**Calculated lattice parameter b and lattice parameter a for crystals of space group Pbcn**

Calculated lattice parameter b and lattice parameter a for 7 crystals of space group Pbcn (CHGNet 0.3.0, the chgnet package).

\begin{tabular}{lrr}
\hline
crystal & b (Å) & a (Å) \\
\hline
ZnF2 & 5.815 & 4.7456 \\
ZrO2 & 5.916 & 4.9815 \\
SnO2 & 5.816 & 4.7957 \\
TiO2 & 5.586 & 4.5996 \\
Mo2C & 6.019 & 4.7561 \\
MgF2 & 5.642 & 4.6369 \\
GeO2 & 5.402 & 4.3668 \\
\hline
\end{tabular}

The largest lattice parameter a in the table is that of ZrO2 (4.9815 Å), the smallest that of GeO2 (4.3668 Å). There is a general tendency here for a larger lattice parameter a to go with a larger lattice parameter b. ZrO2 goes against this: its lattice parameter a is larger than that of Mo2C (4.9815 Å against 4.7561 Å), yet its lattice parameter b of 5.916 Å is smaller than the 6.019 Å of Mo2C.